### Screening of crystals that contain aluminium: elastic constant C12, elastic constant C11, volume per atom and elastic constant C33

The table below lists the elastic constant C12, elastic constant C11, volume per atom and elastic constant C33 of 11 crystals that contain aluminium, calculated with MACE-MPA-0 in MACE 0.3.16.

```
crystal              C12 (GPa)  C11 (GPa)  volume per atom (Å³)  C33 (GPa)
Th2AlAu3 (P-6m2)         107.1      184.0                 23.07         97
AlCo2Ag (P4/mmm)         109.1      178.4                 13.23        152
Al2Ga2Fe7 (P-6m2)        140.7      235.6                 12.96        254
YAlIn2N4 (I4/mmm)        110.7      253.1                 12.49        331
Al4GaSb2As3 (I-4m2)       29.3      109.0                 25.66         91
AlIn4As5 (R3m)            39.6       91.1                 28.34        100
Ti2Al5Ru (P4/mmm)        130.0      174.2                 15.36        190
Ti5Al6Rh (P4/mmm)         51.6      230.7                 15.77        168
Lu4ScAl2GaO12 (R3)       147.3      313.6                 11.67        253
Y2AlCoO6 (P-6m2)         115.0      209.1                 12.38        229
Al3CuPtIr (P4mm)         169.1      201.1                 13.74        224
```

An inverse relation between volume per atom and elastic constant C33 is apparent. Crystals whose volume per atom is larger generally have a lower elastic constant C33, though not in every case. One departure from the trend concerns Al2Ga2Fe7 and Y2AlCoO6. With 12.96 Å³ against 12.38 Å³, Al2Ga2Fe7 has the larger volume per atom, but its elastic constant C33 (254 GPa) is higher than that of Y2AlCoO6 (229 GPa). YAlIn2N4 and Lu4ScAl2GaO12 likewise do not follow the tendency. YAlIn2N4 shows the larger volume per atom, 12.49 Å³ compared with 11.67 Å³ for Lu4ScAl2GaO12, but its elastic constant C33, 331 GPa, is higher than the 253 GPa of Lu4ScAl2GaO12.